# Calculated maximum gap near the Fermi level and maximum atomic spin moment of point defects in crystals that contain gallium

The 6 point defects in crystals that contain gallium in the table below were calculated with LDA in SIESTA, and for each we give the maximum gap near the Fermi level and maximum atomic spin moment. All structures were taken from an earlier relaxation with PBEsol.

| crystal | crystal structure | defect | max. gap near the Fermi level (eV) | max. spin moment of an atom (μB) |
|---|---|---|---|---|
| GaN | wurtzite | N interstitial, cell of 37 atoms | 0.5 | 0.451 |
| GaInN2 | P3m1 | N interstitial, cell of 37 atoms | 0.5 | 0.424 |
| ScAlGaInO6 | R3 | Pb-doped, cell of 40 atoms | 1.6 | 0.211 |
| Ga3AlN4 | Pm | Pb-doped, cell of 32 atoms | 1.5 | 0.183 |
| GaAl3N4 | P-43m | Pb-doped, cell of 32 atoms | 2.1 | 0.163 |
| ZnGa2O4 | spinel | Zn-on-Ga antisite, cell of 28 atoms | 2.1 | 0.112 |

- The mean maximum gap near the Fermi level is 1.7 eV among the 3 entries that contain aluminium and 1.0 eV among those that do not.
- On the whole, the maximum atomic spin moment falls as the maximum gap near the Fermi level rises.
- Compare Pb-doped ScAlGaInO6 and Pb-doped Ga3AlN4. Pb-doped ScAlGaInO6 has the larger maximum gap near the Fermi level, 1.6 eV against 1.5 eV, yet the maximum atomic spin moment of Pb-doped ScAlGaInO6, at 0.211 μB, is larger than the 0.183 μB of Pb-doped Ga3AlN4.